# Formation energy and minimum optical phonon frequency for a set of crystals that contain oxygen

For 14 crystals that contain oxygen, the formation energy and minimum optical phonon frequency were calculated with PBEsol using VASP 6.6.1. The values are given below.

```
crystal,formation energy (eV/atom),min. optical phonon at Γ (cm⁻¹)
LuSc2BiO6 (P4/mmm),-2.5813,-231.06
As2SeO2 (I4/mmm),-0.5915,-185.08
Li2ScInO4 (P-3m1),-2.3068,-123.69
KLaZr2O6 (P4/mmm),-3.3013,-81.15
Cs2Ge2O3 (R-3m),-1.4674,-43.35
NaTaO3 (cubic perovskite),-2.7099,-41.96
RbLaSn2O6 (P4/mmm),-2.2206,17.04
Ag2O (Pn-3m),-0.0755,43.77
AgNO2 (Imm2),-0.1903,48.08
LuYSi2O7 (C2),-3.3685,102.13
HfO2 (Pca2_1),-3.6671,123.65
GaIn3O6 (R3),-1.7162,126.40
Hf2CO (R-3m),-1.8918,136.85
Li8GeO6 (R-3),-1.9459,204.57
```

The highest formation energy in the table is found for Ag2O (-0.0755 eV/atom), and the lowest formation energy for HfO2 (-3.6671 eV/atom). No consistent tendency linking formation energy to minimum optical phonon frequency can be made out from these data.

A negative entry among the phonon frequencies should be read as an imaginary frequency, which means that the structure is unstable in this form. Whether each of these crystals can be made is not settled by calculations like these, and some exist only on paper.